For 9 crystals that contain cobalt, the net spin moments per atom were computed at the PBE level with SIESTA 5.4.2. The table gives the results. All crystals entered the calculations in structures previously relaxed with PBEsol. Mean atomic masses are taken from the formulas and do not depend on the calculations.

| crystal | structure | net moment per atom (μB) | mean atomic mass (u) |
|---|---|---|---|
| FeCo | Imma | 2.195 | 57.4 |
| InFe3Co2Ir2 | Pmmm | 1.645 | 98.1 |
| FeCoPt | P3m1 | 1.572 | 103.3 |
| CrFeCo4Ge2 | R-3m | 1.231 | 61.1 |
| Co3Pd2 | I4/mmm | 1.203 | 77.9 |
| Co2Cu | P-3m1 | 1.074 | 60.5 |
| Co4PdPt2Ir | P2/c | 1.067 | 115.6 |
| MgCoF4 | Cmmm | 0.500 | 26.5 |
| Co7W3Mo3 | R3m | 0.130 | 96.3 |

Across the table, the net spin moment per atom and the mean atomic mass vary without a clear connection. At the top of the net spin moment per atom range stands FeCo with 2.195 μB. At the bottom stands Co7W3Mo3 with 0.130 μB. The net spin moment per atom barely separates Co2Cu (1.074 μB) from Co4PdPt2Ir (1.067 μB), while the mean atomic mass does: 60.5 u against 115.6 u.